## Calculated minimum direct gap and effective electron mass for crystals that contain aluminium

This table covers 12 crystals that contain aluminium. It gives their minimum direct gap and effective electron mass, calculated with PBE+D3. The program was CP2K 2026.2. The atomic positions and cells were relaxed with PBE before this step. The mean atomic mass is not a calculated result. It follows from the formula.

```
crystal	structure	mean atomic mass (u)	minimum direct gap (eV)	electron mass (mₑ)
AlGa4In3P8	Pm	56.13	0.97	0.09
Al6GaSbAs6	Imm2	57.35	0.96	0.10
AlInS3	R-3	47.60	1.43	0.12
Al3Ga2InN6	Cm	34.94	2.02	0.23
AlInO3	R3c	37.96	2.30	0.27
AlGaO3	R-3c	28.94	2.83	0.30
MgZnAl4O8	F-43m	23.26	4.29	0.35
Al3GaO6	R3	24.67	4.57	0.37
LuAl3O6	R3	35.19	4.91	0.37
AlInO3	Cc	37.96	2.22	0.38
AlBiO3	R-3c	56.79	2.55	0.47
LaAlO3	R-3c	42.78	4.06	0.69
```

The effective electron mass and the minimum direct gap tend to rise together. A larger effective electron mass usually comes with a larger minimum direct gap. Compare AlInO3 (Cc) and AlGaO3. The effective electron mass of AlInO3 (Cc) is larger: 0.38 mₑ against 0.30 mₑ. But its minimum direct gap is smaller: 2.22 eV against 2.83 eV. The mean minimum direct gap is 3.47 eV for the 8 crystals that contain oxygen, and 1.34 eV for the rest.